# Crystals of space group Fd-3m that contain fluorine compared by maximum atomic spin moment and lattice parameter a

The table lists the maximum atomic spin moment and lattice parameter a of 9 crystals of space group Fd-3m that contain fluorine, calculated with PBE+U in VASP 6.6.1. The mean atomic masses are determined by the formulas, not by the calculations. Calculations of this kind do not show whether all of these crystals can be made. Some of them exist only on paper.

```json
[
  {"crystal": "Mn2Au2OF6", "max. spin moment of an atom (μB)": 4.4, "mean atomic mass (u)": 57.62, "a (Å)": 10.72},
  {"crystal": "Mn2Ag2OF6", "max. spin moment of an atom (μB)": 4.4, "mean atomic mass (u)": 41.42, "a (Å)": 10.69},
  {"crystal": "Cd2Fe2OF6", "max. spin moment of an atom (μB)": 3.8, "mean atomic mass (u)": 42.41, "a (Å)": 10.56},
  {"crystal": "Cd2Ni2OF6", "max. spin moment of an atom (μB)": 1.8, "mean atomic mass (u)": 42.93, "a (Å)": 10.38},
  {"crystal": "Mn2Cu2OF6", "max. spin moment of an atom (μB)": 4.5, "mean atomic mass (u)": 33.36, "a (Å)": 10.33},
  {"crystal": "Mn2Zn2OF6", "max. spin moment of an atom (μB)": 4.7, "mean atomic mass (u)": 33.69, "a (Å)": 10.32},
  {"crystal": "CsNi2F6", "max. spin moment of an atom (μB)": 1.6, "mean atomic mass (u)": 40.48, "a (Å)": 10.30},
  {"crystal": "Mn2Co2OF6", "max. spin moment of an atom (μB)": 4.7, "mean atomic mass (u)": 32.52, "a (Å)": 10.25},
  {"crystal": "Zn2Ni2OF6", "max. spin moment of an atom (μB)": 1.8, "mean atomic mass (u)": 34.38, "a (Å)": 10.00}
]
```

The lattice parameter a is largest for Mn2Au2OF6 (10.72 Å) and smallest for Zn2Ni2OF6 (10.00 Å). Sorted by mean atomic mass, the crystals fall roughly into the same order by lattice parameter a. A higher mean atomic mass usually comes with a larger lattice parameter a. Compare Cd2Ni2OF6 (mean atomic mass 42.93 u, lattice parameter a 10.38 Å) with Mn2Ag2OF6 (mean atomic mass 41.42 u, lattice parameter a 10.69 Å). The mean atomic mass is higher for Cd2Ni2OF6, but the lattice parameter a is smaller, contrary to the tendency.